Crystals of four elements: mean nearest-neighbour distance, band gap and formation energy

I ran HSE06 calculations in VASP for 8 crystals of four elements, and the table gives the resulting mean nearest-neighbour distance, band gap and formation energy. Note that the mean atomic mass column comes from the chemical formula, not from the calculations.

| crystal | structure | mean nearest-neighbour distance (Å) | mean atomic mass (u) | band gap (eV) | formation energy (eV/atom) |
|---|---|---|---|---|---|
| BaNaVF6 | P312 | 2.061 | 36.14 | 3.7 | −3.55 |
| ZnAgAsO4 | I-4 | 1.833 | 44.60 | 2.8 | −1.19 |
| LaInAu2O4 | C2/m | 2.079 | 88.96 | 2.5 | −1.62 |
| TaCuAg2Te4 | P-42m | 2.647 | 121.33 | 1.9 | −0.37 |
| Cu2ZnSnSe4 | I-4 | 2.459 | 78.38 | 0.9 | −0.53 |
| HgPb5Se2S4 | P-6m2 | 2.835 | 126.90 | 0.6 | −0.38 |
| In2CuAsSe2 | I-4m2 | 2.538 | 87.67 | 0.5 | −0.51 |
| GaAgHg2Te4 | I-4 | 2.714 | 136.15 | 0.5 | −0.33 |

- The largest mean nearest-neighbour distance in the table belongs to HgPb5Se2S4 (2.835 Å), and the smallest to ZnAgAsO4 (1.833 Å).
- On the whole, the mean nearest-neighbour distance follows the mean atomic mass: where the mean atomic mass is higher, the mean nearest-neighbour distance is usually larger too.
- Compare ZnAgAsO4 with BaNaVF6. The mean atomic mass is 44.60 u for ZnAgAsO4 and 36.14 u for BaNaVF6, so it is higher for ZnAgAsO4, yet the mean nearest-neighbour distance of ZnAgAsO4, 1.833 Å, is smaller than the 2.061 Å of BaNaVF6.
- For LaInAu2O4 the mean atomic mass is 88.96 u, and for In2CuAsSe2 it is 87.67 u, so the two are close. Their mean nearest-neighbour distances, however, are 2.079 Å and 2.538 Å.